**Table of transverse speed of sound, minimum optical phonon frequency and Young's modulus for crystals of space group C2/m that contain carbon**

The following table covers 6 crystals of space group C2/m that contain carbon and gives their transverse speed of sound, minimum optical phonon frequency and Young's modulus as calculated with PBE in VASP. We take the mean atomic mass from the formula. It is not a calculation result.

```
crystal	transverse speed of sound (km/s)	min. optical phonon at Γ (cm⁻¹)	Young's modulus (GPa)	mean atomic mass (u)
Hf5NbC6	4.0	133.2	462	88.1
Hf6C5	3.6	131.7	377	102.8
AlAuC2N4	2.9	105.1	110	38.0
KYC4	2.6	97.5	48	29.3
Ca4TeCI2	2.2	50.6	43	69.2
Sr2P2CCl2	1.8	47.2	24	45.7
```

The order by Young's modulus repeats the order by transverse speed of sound exactly. Hf5NbC6 has the highest Young's modulus in the table, at 462 GPa, and Sr2P2CCl2 the lowest, at 24 GPa.